Crystals of space group Amm2 compared by degree of spin polarisation near the Fermi level, maximum atomic spin moment and density of states near the Fermi level

Using PBEsol in VASP, degree of spin polarisation near the Fermi level, maximum atomic spin moment and density of states near the Fermi level were calculated for 18 crystals of space group Amm2, and the table gives the results. All structures come from an earlier relaxation with PBE, a different method. The column of mean atomic mass follows from the formula alone.

```
crystal      degree of spin polarisation (%)  max. spin moment of an atom (μB)  DOS within 0.2 eV of the Fermi level (states/eV per atom)  mean atomic mass (u)
MnFeCoPt                               54.24                             3.505                                                      0.815                  91.2
Co2Cu3AgSn2                            32.85                             0.843                                                      0.717                  81.7
Fe3CoNiPt                              58.77                             2.770                                                      0.918                  80.0
Co3PtSi2Ge2                            44.16                             0.492                                                      0.651                  71.7
MnFeCoPd                               62.62                             3.544                                                      0.905                  69.0
Zr2VRu3Si3                             14.89                             0.831                                                      0.663                  69.0
Fe3CoNiPd                              66.21                             2.817                                                      0.890                  65.3
Co9Ag                                  62.02                             1.695                                                      0.827                  63.8
Co9Cu                                  59.90                             1.624                                                      0.808                  59.4
MnFeCoNi                               60.75                             3.217                                                      0.954                  57.1
Fe4CoNi                                65.53                             2.711                                                      0.955                  56.8
Al3CoCuRu                               7.89                             0.378                                                      0.452                  50.7
FePdB2                                 16.59                             1.510                                                      0.410                  46.0
FeCoB2                                 33.01                             0.977                                                      0.647                  34.1
FeNiB2                                  6.23                             1.148                                                      0.420                  34.0
VMoO5                                  57.68                             0.480                                                      0.367                  32.4
MgFeSn2H6                              34.90                             1.590                                                      0.278                  32.4
MgMnSn2H6                              39.67                             2.666                                                      0.259                  32.3
```

Crystals with a larger maximum atomic spin moment mostly have a higher degree of spin polarisation near the Fermi level as well, though not without exceptions. Compare FePdB2 with VMoO5: FePdB2 has the larger maximum atomic spin moment, 1.510 μB against 0.480 μB, and still its degree of spin polarisation near the Fermi level (16.59 %) is lower than that of VMoO5 (57.68 %). MnFeCoPt and Co9Ag also go against the tendency. The maximum atomic spin moment of MnFeCoPt is larger, 3.505 μB compared with 1.695 μB, but the degree of spin polarisation near the Fermi level of MnFeCoPt is lower, 54.24 % compared with 62.02 %. For Fe4CoNi and MgMnSn2H6, similar values of maximum atomic spin moment, 2.711 μB and 2.666 μB, come with distinct values of degree of spin polarisation near the Fermi level, 65.53 % and 39.67 %.